Calculated formation energy, density of states near the Fermi level and mean nearest-neighbour distance of crystals that contain titanium

Each row holds one of 8 crystals that contain titanium. The columns give the formation energy, density of states near the Fermi level and mean nearest-neighbour distance, calculated with optB88-vdW in SIESTA 5.4.2.

```
crystal     structure  formation energy (eV/atom)  DOS within 0.2 eV of the Fermi level (states/eV per atom)  mean nearest-neighbour distance (Å)
Ti2TaAl2W3         C2                     -0.1299                                                      1.157                                2.587
TiNbAl6          Cmmm                     -0.4111                                                      0.332                                2.725
TiSi             Cmmm                     -0.4754                                                      0.592                                2.647
HfTiSiGe       P2_1/m                     -0.6337                                                      0.437                                2.583
TiMoCN         P4/mmm                     -0.9093                                                      0.551                                2.154
Ti2NbN3          Immm                     -1.9256                                                      0.445                                2.131
Ca2TiMoO6       Fm-3m                     -3.1938                                                      0.333                                2.112
Ba2TiTaO6      P4/mmm                     -3.4993                                                      0.227                                2.185
```

TiNbAl6 has the largest mean nearest-neighbour distance, with 2.725 Å. Ca2TiMoO6 has the smallest, with 2.112 Å. In most cases, the crystal with the larger mean nearest-neighbour distance also has the higher formation energy. Some pairs break this pattern. Ba2TiTaO6 and Ti2NbN3 go against this tendency. Ba2TiTaO6 has the larger mean nearest-neighbour distance of the two (2.185 Å against 2.131 Å). Yet its formation energy is lower (-3.4993 eV/atom against -1.9256 eV/atom).